Calculated effective hole mass, formation energy and effective electron mass for crystals of space group Cm

For 15 crystals of space group Cm the effective hole mass, formation energy and effective electron mass were computed with PBE, using GPAW, and the results are listed below. The average atomic mass is just a consequence of the composition, so it is not an output of the calculations.

\begin{tabular}{lrrrr}
\hline
crystal & hole mass (mₑ) & formation energy (eV/atom) & mean atomic mass (u) & electron mass (mₑ) \\
\hline
BiSbTe2Se & 0.30 & -0.217 & 132.98 & 0.113 \\
LuTa2BiSe8 & 0.91 & -0.659 & 114.80 & 0.373 \\
Mg2Cd3HgTe6 & 0.21 & -0.552 & 112.67 & 0.082 \\
CdPbSeS & 0.71 & -0.510 & 107.66 & 0.536 \\
Cs4TeSe5 & 2.28 & -0.854 & 105.41 & 0.547 \\
InCd2SbS4Br2 & 0.78 & -0.589 & 74.94 & 0.355 \\
ZnCdSeS & 0.30 & -0.688 & 72.21 & 0.105 \\
Mg6Te5S & 0.54 & -0.948 & 67.99 & 0.217 \\
MgZnSe2 & 0.38 & -0.971 & 61.91 & 0.145 \\
Al3SbAs2 & 0.21 & -0.350 & 58.76 & 0.096 \\
Si7Ge3 & 0.17 & 0.018 & 41.45 & 0.257 \\
HfSi2SnO8 & 4.12 & -2.432 & 40.11 & 0.491 \\
YAl3P4 & 1.09 & -0.656 & 36.72 & 0.606 \\
Si2Ge3C5 & 0.37 & 0.297 & 33.41 & 0.334 \\
YScAl8In2N12 & 1.52 & -1.118 & 31.14 & 0.294 \\
\hline
\end{tabular}

In most cases, a crystal whose effective electron mass is larger also has an effective hole mass that is larger. CdPbSeS and YScAl8In2N12 are a case where the trend breaks. Although CdPbSeS has the larger effective electron mass, at 0.536 mₑ versus 0.294 mₑ, its effective hole mass is smaller, at 0.71 mₑ versus 1.52 mₑ. ZnCdSeS and Si7Ge3 break the pattern as well. Although Si7Ge3 has the larger effective electron mass (0.257 mₑ, compared with 0.105 mₑ for ZnCdSeS), its effective hole mass of 0.17 mₑ is smaller than the 0.30 mₑ of ZnCdSeS. Looking at the effective electron mass, the range runs from 0.082 mₑ for Mg2Cd3HgTe6 up to 0.606 mₑ for YAl3P4.